**Crystals of space group P6_3/mmc that contain carbon: volume per atom, formation energy, density of states near the Fermi level and density**

We calculated the volume per atom, formation energy, density of states near the Fermi level and density of 6 crystals of space group P6_3/mmc that contain carbon with PBEsol, using CP2K 2026.2. The results are shown in the table below.

```
crystal,volume per atom (Å³),formation energy (eV/atom),DOS within 0.2 eV of the Fermi level (states/eV per atom),density (g/cm³)
Nb2AlC,14.391,-0.59,0.39,6.485
Ti2AlC,13.681,-0.78,0.33,4.088
Ta2PC,13.236,-0.88,0.29,12.698
Nb2PC,13.381,-0.90,0.32,7.098
V2PC,10.837,-0.81,0.44,5.550
Cr2AlC,10.823,-0.22,0.80,5.484
```

As a rule, crystals with a higher density have a lower density of states near the Fermi level, though the rule does not hold in every case. One exception is given by V2PC and Ti2AlC, with values of density of 5.550 g/cm³ and 4.088 g/cm³ and values of density of states near the Fermi level of 0.44 states/eV per atom and 0.33 states/eV per atom. Here the crystal with the higher density, V2PC, has the higher density of states near the Fermi level.

It is instructive to compare V2PC with Cr2AlC. Their density is almost the same (5.550 g/cm³ and 5.484 g/cm³), yet the density of states near the Fermi level is 0.44 states/eV per atom for V2PC and 0.80 states/eV per atom for Cr2AlC. A simple series shows a clear trend. In V2PC 5.550 g/cm³, Nb2PC 7.098 g/cm³, Ta2PC 12.698 g/cm³, one element is replaced by the next one down its group, and each replacement raises the density.